Listed below are 12 bismuth-doped crystals with their density of states near the Fermi level and substitution energy, all calculated with LDA using VASP.

```
crystal     crystal structure                      defect  DOS within 0.4 eV of the Fermi level (states/eV per atom)  substitution energy (eV)
ZrHfTiN3                 P3m1  Bi-doped, cell of 24 atoms                                                       0.32                     8.021
TiNbPb2O6              P4/mmm  Bi-doped, cell of 40 atoms                                                       0.22                     7.744
ZrTiW2Si4                Pmm2  Bi-doped, cell of 32 atoms                                                       0.59                     2.025
ZrHfN2                  P-3m1  Bi-doped, cell of 32 atoms                                                       0.26                     7.130
Zr4CdSnC2               P-6m2  Bi-doped, cell of 32 atoms                                                       0.49                     0.462
Ga2InSbAs2               P3m1  Bi-doped, cell of 24 atoms                                                       0.06                     0.472
Si3Ge4Sn                 P3m1  Bi-doped, cell of 32 atoms                                                       0.17                     1.199
PdPtSi2                Pmc2_1  Bi-doped, cell of 32 atoms                                                       0.28                     2.129
HfNbN2                  P-3m1  Bi-doped, cell of 32 atoms                                                       0.26                     6.516
Ge6SnPb                  P3m1  Bi-doped, cell of 32 atoms                                                       0.19                     0.669
Nb2CN                    R-3m  Bi-doped, cell of 28 atoms                                                       0.33                     6.844
MoN                  P6_3/mmc  Bi-doped, cell of 32 atoms                                                       0.41                     6.692
```

Among these crystals, the substitution energy is highest for Bi-doped ZrHfTiN3 (8.021 eV) and lowest for Bi-doped Zr4CdSnC2 (0.462 eV). Sorting by the density of states near the Fermi level gives no clear order in the substitution energy. The mean substitution energy is 7.041 eV for the 5 crystals that contain nitrogen and 2.100 eV for the others. Every defect carries no charge. The reference for exchanged atoms is the pure elements.